Using VASP with PBEsol, we calculated the elastic constant C13 and Poisson's ratio for 10 crystals that contain bismuth. The table shows what came out.

| crystal | C13 (GPa) | Poisson's ratio |
|---|---|---|
| Li6BiSb (R-3m) | 0.6 | 0.184 |
| ScGaBi2O6 (R-3) | 48.4 | 0.259 |
| Cs2CuBiF6 (P4/mmm) | 17.5 | 0.286 |
| Bi2TeO2 (I4/mmm) | 49.8 | 0.295 |
| K4CdBi2 (R-3m) | 5.5 | 0.301 |
| GaInBi2 (P-4m2) | 31.5 | 0.318 |
| Li3BiO4 (I-42m) | 52.2 | 0.321 |
| BaPd2Bi2 (P4/mmm) | 43.3 | 0.324 |
| AgBiS2 (R-3m) | 61.2 | 0.375 |
| PtBi (NiAs type) | 89.0 | 0.376 |

PtBi has the highest Poisson's ratio here, 0.376, while Li6BiSb has the lowest Poisson's ratio, 0.184. The elastic constant C13 and the Poisson's ratio mostly rise together here. Not every pair fits. ScGaBi2O6 has an elastic constant C13 of 48.4 GPa and K4CdBi2 one of 5.5 GPa, so the elastic constant C13 of ScGaBi2O6 is higher, but the Poisson's ratio of ScGaBi2O6 is lower: 0.259, compared with 0.301 for K4CdBi2.